The table below gives mean nearest-neighbour distance, surface energy and work function for 13 films that contain cadmium. All values were obtained from PBEsol calculations carried out in the unnamed code.

| crystal | crystal structure | film | mean nearest-neighbour distance (Å) | surface energy (J/m²) | work function (eV) |
|---|---|---|---|---|---|
| HfCd(110) | P4/nmm | 4.3 Å | 2.9641 | 1.461 | 3.8 |
| Cd5HgO6(010) | C2/m | 10.0 Å | 2.2725 | 1.354 | 4.9 |
| GdCd(110) | CsCl type | 5.3 Å | 3.1370 | 1.017 | 3.4 |
| Li2CdAg(110) | F-43m | 11.4 Å | 2.7345 | 0.817 | 3.8 |
| Cd3SeS2(11-20) | P-3m1 | 5.8 Å | 2.6721 | 0.773 | 5.0 |
| CdCoO2(10-10) | R-3m | 5.3 Å | 1.9928 | 0.752 | 4.3 |
| Cd4TeS3(11-20) | R-3m | 5.8 Å | 2.6866 | 0.692 | 4.9 |
| EuCd2As2(0001) | P-3m1 | 21.3 Å | 2.7469 | 0.537 | 3.4 |
| CsCd4As3(11-20) | R-3m | 6.7 Å | 2.7752 | 0.425 | 4.1 |
| CdPbTe2(11-20) | R-3m | 11.2 Å | 2.9362 | 0.403 | 4.5 |
| CdGeAsP(11-20) | R3m | 6.1 Å | 2.4110 | 0.402 | 5.1 |
| CdSiBi2(110) | I-42d | 9.2 Å | 2.7085 | 0.387 | 4.2 |
| Mn3Cd2Te5(11-20) | R3m | 6.8 Å | 2.6775 | 0.348 | 4.8 |

As a rule, though not without exceptions, the crystals with the larger mean nearest-neighbour distances show the smaller work functions. Cd4TeS3(11-20) runs against this trend. Its mean nearest-neighbour distance is larger than that of CdCoO2(10-10) (2.6866 Å against 1.9928 Å), yet its work function is larger (4.9 eV against 4.3 eV). The mean nearest-neighbour distance hardly distinguishes EuCd2As2(0001) from CdSiBi2(110), with 2.7469 Å and 2.7085 Å. Their work functions, however, are 3.4 eV and 4.2 eV.